The following table contains calculated values of the electron affinity, band gap and ionisation energy for 8 sheets that contain tellurium. The calculations were performed in VASP with LAK. The crystal structures used here had previously been relaxed with PBE+D3(BJ).

| crystal | form | electron affinity (eV) | band gap (eV) | ionisation energy (eV) |
|---|---|---|---|---|
| Sb2Te3 | 3 layers | 4.139 | 0.20 | 4.34 |
| MnBi2Te4 | 2 layers | 3.770 | 0.81 | 4.59 |
| Bi2Te2Se | 3 layers | 4.250 | 0.70 | 4.95 |
| BiSb3Te6 | single layer | 3.976 | 1.00 | 4.97 |
| Sc2Te3 | 3 layers | 4.760 | 0.65 | 5.41 |
| Ga2TeSe | 2 layers | 4.028 | 1.60 | 5.63 |
| InTe | single layer | 3.566 | 2.11 | 5.67 |
| Bi2TeSe2 | parallel, Se over Te | 4.498 | 1.21 | 5.70 |

As a rule, though not without exceptions, the crystals with the larger band gap are also those with the higher ionisation energy. One exception is MnBi2Te4, compared with Sc2Te3. Although the band gap of MnBi2Te4 is larger (0.81 eV against 0.65 eV), its ionisation energy (4.59 eV) is lower than that of Sc2Te3 (5.41 eV). The largest band gap in the table belongs to InTe (2.11 eV). The smallest belongs to Sb2Te3 (0.20 eV).